### Table of maximum zone-centre phonon frequency without LO shift and band gap for crystals of space group R32

For 10 crystals of space group R32, the maximum zone-centre phonon frequency without LO shift and band gap were calculated with PBEsol, using VASP, and are collected in the table.

| crystal | max. phonon at Γ, no LO shift (cm⁻¹) | band gap (eV) |
|---|---|---|
| Al5Mo | 405.39 | 0.00 |
| LaYAl2Se6 | 314.01 | 0.66 |
| GaInO3 | 621.87 | 1.59 |
| LaAl2InO6 | 744.93 | 1.85 |
| KCd2BO3F2 | 1245.18 | 2.20 |
| LaAl2BiO6 | 736.85 | 2.70 |
| KZn2BO3F2 | 1266.94 | 3.39 |
| YScO3 | 603.85 | 4.36 |
| KMg2BO3F2 | 1272.58 | 4.41 |
| LaYAl2O6 | 754.70 | 4.52 |

KMg2BO3F2 shows the highest maximum zone-centre phonon frequency without LO shift of the table and LaYAl2Se6 the lowest. Crystals with a larger band gap mostly have a higher maximum zone-centre phonon frequency without LO shift as well. An exception is seen for YScO3 and LaAl2InO6: YScO3 has the larger band gap of the two (4.36 eV against 1.85 eV), yet its maximum zone-centre phonon frequency without LO shift is lower (603.85 cm⁻¹ against 744.93 cm⁻¹). For YScO3 and KMg2BO3F2, the values of band gap lie close together (4.36 eV, 4.41 eV), whereas those of maximum zone-centre phonon frequency without LO shift do not (603.85 cm⁻¹, 1272.58 cm⁻¹). The synthesis of all of these crystals is not shown to be possible by such calculations. Some exist only on paper.